Listed are 11 single layers that contain sulfur together with their mean nearest-neighbour distance and minimum direct gap. The numbers come from calculations with PBE, run in GPAW 26.7.0.

```
crystal     mean nearest-neighbour distance (Å)  minimum direct gap (eV)
VRhGeSnS6                                 2.353                     0.45
Ga4Se3S                                   2.451                     1.99
SiSnSe2S2                                 2.454                     0.66
Pt4Te2SeS5                                2.455                     1.00
GeSnS2                                    2.487                     1.84
Ga4Te2SeS                                 2.515                     1.06
HgSnS2                                    2.583                     0.49
GaGe2SbS5                                 2.614                     0.80
HfSnSe3S                                  2.633                     0.63
InSbS3                                    2.656                     1.49
ZrSn2Se5S                                 2.680                     0.71
```

Within this table, the minimum direct gap and the mean nearest-neighbour distance look unrelated. If you separate out the 6 crystals that contain tin, their mean minimum direct gap comes to 0.80 eV. The remaining crystals have a mean of 1.27 eV. The minimum direct gap spans a range from 0.45 eV for VRhGeSnS6 up to 1.99 eV for Ga4Se3S, which mark the smallest and largest values in the set.